# Computed mean nearest-neighbour distance and bulk modulus across crystals of four elements

The table lists mean nearest-neighbour distance and bulk modulus for 9 crystals of four elements. All values were obtained from r2SCAN calculations in the unnamed code.

```
crystal              mean nearest-neighbour distance (Å)  bulk modulus (GPa)
Zr2TaNbN4 (P-6m2)                                 2.2267                 297
Fe7RhRe4Si4 (P-43m)                               2.4693                 267
Al4NiIr2Ru (Pmmm)                                 2.5512                 224
Nb5VCoRh (Pmm2)                                   2.5707                 208
SrNb2PbO6 (Fm-3m)                                 2.1917                 193
Sc7Ga5Ge6O30 (P1)                                 1.8442                 161
Li2TaNbO6 (R3)                                    1.9244                 125
La2YH6F3 (R-3m)                                   2.2607                  62
GeSnPb2Se4 (P4/mmm)                               3.0133                  53
```

The tabulated values show no consistent link between mean nearest-neighbour distance and bulk modulus. Among all entries, Zr2TaNbN4 has the highest bulk modulus at 297 GPa, while GeSnPb2Se4 has the lowest at 53 GPa.